Calculations with PBEsol in the unnamed plane-wave code provide the Debye temperature, elastic constant C44 and elastic constant C12 of the 12 crystals of space group P-6m2 compiled below.

| crystal | elastic Debye temperature (K) | C44 (GPa) | C12 (GPa) |
|---|---|---|---|
| Nb4WC2N3 | 699.6 | 215.59 | 245.5 |
| Ta3VN4 | 663.2 | 247.04 | 203.9 |
| ZrNb3N4 | 733.4 | 179.64 | 195.2 |
| TaVC2 | 534.9 | 70.96 | 187.8 |
| Zr2Mo3N5 | 669.1 | 123.82 | 174.8 |
| Zr3HfN4 | 621.8 | 132.31 | 147.8 |
| LaPtSb | 203.9 | 38.28 | 135.6 |
| InAg2Au | 189.3 | 32.56 | 88.8 |
| La2HS2F | 385.7 | 53.00 | 78.1 |
| WP2 | 415.4 | 85.20 | 76.3 |
| BaAs | 184.0 | 16.93 | 41.2 |
| RbGe2AsBr2 | 207.1 | 23.88 | 26.1 |

A higher Debye temperature generally goes with a higher elastic constant C44 in this set. Comparing ZrNb3N4 with Ta3VN4 gives a counterexample. The Debye temperature of ZrNb3N4 (733.4 K) exceeds that of Ta3VN4 (663.2 K), while the elastic constant C44 of ZrNb3N4 (179.64 GPa) is lower than that of Ta3VN4 (247.04 GPa).

The mean Debye temperature is 677.4 K among the 5 crystals that contain nitrogen and 302.9 K among the remainder. Among the entries, the highest Debye temperature belongs to ZrNb3N4, at 733.4 K, and the lowest to BaAs, at 184.0 K.

It should be kept in mind that such calculations do not show whether every crystal listed can be made. Some have so far been described only on paper.